## Crystals that contain germanium: elastic constant C44, density and longitudinal speed of sound

For 8 crystals that contain germanium I have computed the elastic constant C44, density and longitudinal speed of sound with SevenNet-0, using SevenNet. The results are collected in the table below.

```
crystal      structure  C44 (GPa)  density (g/cm³)  longitudinal speed of sound (km/s)
Mg2SiGeO6           R3      75.53            4.249                                 8.4
Si6GeSnC6          R3m      52.81            4.087                                 7.7
Cd2SiGeO6           R3      26.12            6.206                                 5.9
Ca3GeS           Pm-3m      16.10            2.561                                 5.7
TaCo6Ge6        P6/mmm      24.39            9.487                                 5.0
LaNi2SiGe         I4mm      38.96            7.019                                 4.8
Ta3Co3SiGe2        P-6      60.13           11.791                                 4.5
Ge5SnPb4         I-4m2       9.47            6.578                                 2.9
```

The highest density in the table belongs to Ta3Co3SiGe2 and the lowest to Ca3GeS. I find that density and longitudinal speed of sound tend to move in opposite directions: where the density is higher, the longitudinal speed of sound is usually lower. Consider Mg2SiGeO6 and Ca3GeS. The density is 4.249 g/cm³ for Mg2SiGeO6 and 2.561 g/cm³ for Ca3GeS, so Mg2SiGeO6 has the higher density. Its longitudinal speed of sound, however, is higher: 8.4 km/s, as against 5.7 km/s.